Calculated electron affinity and minimum direct gap for films with (11-20) faces

The table below contains 8 films with (11-20) faces. For each of them it gives the electron affinity and minimum direct gap, which were calculated with rSCAN using GPAW. Structural relaxation was done beforehand with PBEsol, and the values here were calculated on those structures.

| crystal | crystal structure | film | electron affinity (eV) | minimum direct gap (eV) |
|---|---|---|---|---|
| InCuTeS(11-20) | R3m | 8.4 Å | 4.7 | 0.4 |
| BeGeAs2(11-20) | P3m1 | 9.5 Å | 4.8 | 0.8 |
| CuH(11-20) | wurtzite | 4.2 Å | 3.8 | 1.0 |
| AlP(11-20) | wurtzite | 11.6 Å | 4.0 | 2.1 |
| GaP(11-20) | wurtzite | 9.6 Å | 3.9 | 2.2 |
| SiGe(11-20) | R-3m | 3.9 Å, H-capped | 2.8 | 2.4 |
| Ge(11-20) | P6_3/mmc | 6.0 Å, H-capped | 3.0 | 2.6 |
| CsNbF6(11-20) | R-3 | 4.0 Å | 3.7 | 6.2 |

Of all crystals in the table, CsNbF6(11-20) has the largest minimum direct gap (6.2 eV) and InCuTeS(11-20) the smallest (0.4 eV). The electron affinity and the minimum direct gap tend to run in opposite directions here: a larger electron affinity usually comes with a smaller minimum direct gap. Compare CsNbF6(11-20) with SiGe(11-20). Although CsNbF6(11-20) has the larger electron affinity (3.7 eV, against 2.8 eV for SiGe(11-20)), its minimum direct gap of 6.2 eV is larger than the 2.4 eV of SiGe(11-20).